Crystals of space group P6_3/mmc that contain oxygen and their band gap and effective electron mass

For 12 crystals of space group P6_3/mmc that contain oxygen, we compute the band gap and effective electron mass with PBE, using VASP 6.6.1, and collect the results in the table below. The column for mean atomic mass needs no calculation, since the formula alone determines it.

| crystal | mean atomic mass (u) | band gap (eV) | electron mass (mₑ) |
|---|---|---|---|
| SiO2 | 20.03 | 5.4 | 0.586 |
| CO2 | 14.67 | 3.8 | 0.764 |
| TiO2 | 26.62 | 3.2 | 1.028 |
| Ba3CaNb2O9 | 52.12 | 3.2 | 1.122 |
| Na2CO3 | 17.66 | 3.2 | 0.611 |
| AlInO3 | 37.96 | 2.1 | 0.261 |
| Mg2GaInO5 | 34.79 | 2.0 | 0.265 |
| Sr3BAsO3 | 49.57 | 1.9 | 0.255 |
| Mg2In2O5 | 39.80 | 1.4 | 0.237 |
| Zn2Ga2O5 | 38.91 | 1.0 | 0.178 |
| LiBiO2 | 61.98 | 0.7 | 0.413 |
| Ag2CO3 | 45.96 | 0.6 | 0.496 |

- SiO2 has the largest band gap in the table (5.4 eV), and Ag2CO3 has the smallest band gap (0.6 eV).
- As a rule, the table shows a smaller band gap for crystals whose mean atomic mass is higher.
- Ba3CaNb2O9 does not follow this trend. Its mean atomic mass is higher than that of Zn2Ga2O5 (52.12 u against 38.91 u), but its band gap is larger (3.2 eV against 1.0 eV).